I ran GLLB-SC calculations in GPAW for 8 crystals that contain selenium, and the table collects the resulting minimum direct gap and effective electron mass. All structures used here come from an earlier relaxation with rVV10. Keep in mind that the average atomic mass is simply worked out from the formula and involves no calculation of the crystal.

```
crystal        structure  minimum direct gap (eV)  mean atomic mass (u)  electron mass (mₑ)
W4Te7Se               Pm                    1.086                   142               0.552
SnPb3TeSe3            Pm                    0.562                   138               0.184
Sn3Pb3Te3SeS2         Cm                    0.806                   125               0.165
GeSnBi4Se8          C2/m                    0.789                   119               0.175
Mo4Te7Se              Pm                    1.122                   113               0.821
Ge2TeSe           Pmc2_1                    1.063                    88               0.219
Ga4TeSe3            P3m1                    0.779                    80               0.107
Sc2Ge2Se5          P-3m1                    1.419                    70               0.279
```

Of all the entries, Sc2Ge2Se5 comes out with the largest minimum direct gap (1.419 eV) and SnPb3TeSe3 with the smallest (0.562 eV). The minimum direct gap and the effective electron mass broadly move together here. A larger minimum direct gap usually means a larger effective electron mass, though not in every case. An example that does not fit is Sn3Pb3Te3SeS2 against SnPb3TeSe3: 0.806 eV against 0.562 eV in minimum direct gap, but 0.165 mₑ against 0.184 mₑ in effective electron mass, so the effective electron mass of Sn3Pb3Te3SeS2 is smaller. Among the crystals, 3 contain tin. Their average minimum direct gap is 0.719 eV, against 1.094 eV for the rest of the table.